Table of ionisation energy, band gap and mean nearest-neighbour distance for films with (11-20) faces that contain selenium

Below are ionisation energy, band gap and mean nearest-neighbour distance of 13 films with (11-20) faces that contain selenium, all computed with PBEsol using the unnamed plane-wave code.

```
crystal             crystal structure                    film  ionisation energy (eV)  band gap (eV)  mean nearest-neighbour distance (Å)
ZnHgSeS(11-20)                   P3m1                   4.0 Å                    5.86            2.0                               2.3465
MgZn4SeS4(11-20)                  R3m                   7.7 Å                    5.98            2.4                               2.2941
LiGdSe2(11-20)                   R-3m                   4.1 Å                    5.43            1.7                               2.5526
Zn4HgTe2Se3(11-20)                R3m                   6.2 Å                    5.38            1.5                               2.4772
Be4CdSe2S3(11-20)                 R3m                   3.6 Å                    6.36            3.2                               2.0729
ZnHgTeSe(11-20)                   R3m                   6.5 Å                    5.28            1.0                               2.4979
Zn5Te2Se2S(11-20)                 R3m                   8.1 Å                    5.46            1.8                               2.4175
Hg5Te2Se2S(11-20)                 R3m                   4.4 Å                    5.21            1.2                               2.5971
Pb5Te3Se2(11-20)                 R-3m                   8.9 Å                    4.74            0.8                               2.9474
Mg4TeSe3(11-20)                   R3m                  10.8 Å                    5.70            2.2                               2.5567
Mg4Se3S(11-20)                  P-6m2                  11.1 Å                    5.41            2.2                               2.5274
MgZnSe2(11-20)                      –  8 Å, Se at the surface                    5.98            2.3                               2.4317
CdPbSeS(11-20)                    R3m                   4.2 Å                    5.19            1.7                               2.5680
```

- Values of mean nearest-neighbour distance run from 2.0729 Å (Be4CdSe2S3(11-20)) up to 2.9474 Å (Pb5Te3Se2(11-20)).
- A higher ionisation energy mostly goes with a smaller mean nearest-neighbour distance.
- One case against the tendency is Mg4TeSe3(11-20) versus Zn4HgTe2Se3(11-20): ionisation energy 5.70 eV against 5.38 eV, but mean nearest-neighbour distance 2.5567 Å against 2.4772 Å, so the mean nearest-neighbour distance of Mg4TeSe3(11-20) is larger.
- Compared with ZnHgTeSe(11-20), LiGdSe2(11-20) too has a higher ionisation energy (5.43 eV to 5.28 eV) and yet a larger mean nearest-neighbour distance (2.5526 Å to 2.4979 Å).